## Calculated elastic constant C44 and maximum zone-centre phonon frequency without LO shift for crystals that contain cobalt

What this table holds is the elastic constant C44 and maximum zone-centre phonon frequency without LO shift of 9 crystals that contain cobalt. None of it is measured: every value comes from PET-OMat-S calculations run in UPET.

| crystal | structure | C44 (GPa) | max. phonon at Γ, no LO shift (cm⁻¹) |
|---|---|---|---|
| La2Ga5In5Co | I-4m2 | 0.8 | 239.78 |
| Co5NiRu2 | P4/mmm | 162.8 | 252.27 |
| Co2NiGe | Heusler | 124.0 | 254.35 |
| Mn15Co | Pm-3m | 115.3 | 275.10 |
| Al2CoNi | R3m | 62.8 | 371.28 |
| Co3Ni2Si10 | R-3m | 51.2 | 382.16 |
| Co4NiSi10 | I4/m | 76.6 | 385.72 |
| CoNiPdPtSi8 | R3m | 30.7 | 390.92 |
| La2FeCoO6 | Fm-3m | 85.3 | 699.80 |

In this table the elastic constant C44 and the maximum zone-centre phonon frequency without LO shift don't show any clear relation to each other. Co5NiRu2 comes out with the highest elastic constant C44 in the table, 162.8 GPa, while La2Ga5In5Co has the lowest, 0.8 GPa.